Below are the formation energy, mean nearest-neighbour distance and density of 11 crystals that contain hafnium. All values were calculated with SevenNet-0 in SevenNet.

| crystal | structure | formation energy (eV/atom) | mean nearest-neighbour distance (Å) | density (g/cm³) |
|---|---|---|---|---|
| Hf3Ta9In10 | C2/m | 0.1109 | 2.875 | 11.875 |
| ZrHfMn4 | P6_3mc | -0.2380 | 2.583 | 9.480 |
| ZrHfNb3CN4 | Imm2 | -1.1554 | 2.232 | 8.803 |
| HfN | WC type | -1.4922 | 2.297 | 13.335 |
| HfTi3N4 | Cmmm | -1.7883 | 2.155 | 7.714 |
| HfSnO4 | P2_1/c | -2.6102 | 2.090 | 7.876 |
| HfSnO4 | C2/m | -2.6134 | 2.068 | 7.038 |
| HfPb3F10 | Pmmm | -2.7844 | 2.341 | 8.178 |
| ZrHfSi2O8 | Cm | -2.9968 | 1.762 | 5.048 |
| BaSrHfTiO6 | P4/nmm | -3.2656 | 2.177 | 6.648 |
| SrHfO3 | P4/mbm | -3.4219 | 2.199 | 7.474 |

The density and the formation energy tend to rise together: a higher density usually goes with a higher formation energy. The tendency does not hold for HfN and ZrHfMn4. Although the density of HfN is higher (13.335 g/cm³ against 9.480 g/cm³), its formation energy is lower (-1.4922 eV/atom against -0.2380 eV/atom).